Crystals that contain boron: density and volume per atom

Listed below are the density and volume per atom of 12 crystals that contain boron, as calculated with PBE+D3(BJ) in VASP 6.6.1. The mean atomic mass is not a result of the calculations. It follows directly from the chemical formula.

| crystal | density (g/cm³) | volume per atom (Å³) | mean atomic mass (u) |
|---|---|---|---|
| B4AsN3 (P-6m2) | 2.9 | 11.4 | 20 |
| Ga2B2PN3 (P3m1) | 4.2 | 11.6 | 29 |
| GaB5P3N3 (Amm2) | 2.8 | 13.0 | 22 |
| Al2GaB3P3N3 (P-62m) | 2.8 | 14.3 | 24 |
| AlBSb2 (Amm2) | 5.4 | 21.7 | 70 |
| InB7N8 (Pmm2) | 3.0 | 10.3 | 19 |
| Al3GaB4As4N4 (P-6m2) | 3.8 | 15.1 | 34 |
| Al3B5As8 (P3m1) | 4.6 | 16.4 | 46 |
| ScB7P8 (Imm2) | 2.7 | 14.2 | 23 |
| AlB2As3 (P-6m2) | 4.3 | 17.6 | 46 |
| BSbP2 (P-3m1) | 4.8 | 16.9 | 49 |
| B5SbP6 (Amm2) | 3.1 | 16.2 | 30 |

Crystals with a larger volume per atom mostly have a higher mean atomic mass as well, though the rule does not hold for every pair. For ScB7P8 and Ga2B2PN3 the tendency is reversed: volume per atom 14.2 Å³ against 11.6 Å³, mean atomic mass 23 u against 29 u, so ScB7P8 has the larger volume per atom but the lower mean atomic mass. At the top end of the volume per atom range stands AlBSb2 with 21.7 Å³. The bottom end is InB7N8 with 10.3 Å³. Of the entries, 6 contain nitrogen. Their mean volume per atom is 12.6 Å³, while the remaining crystals average 17.2 Å³.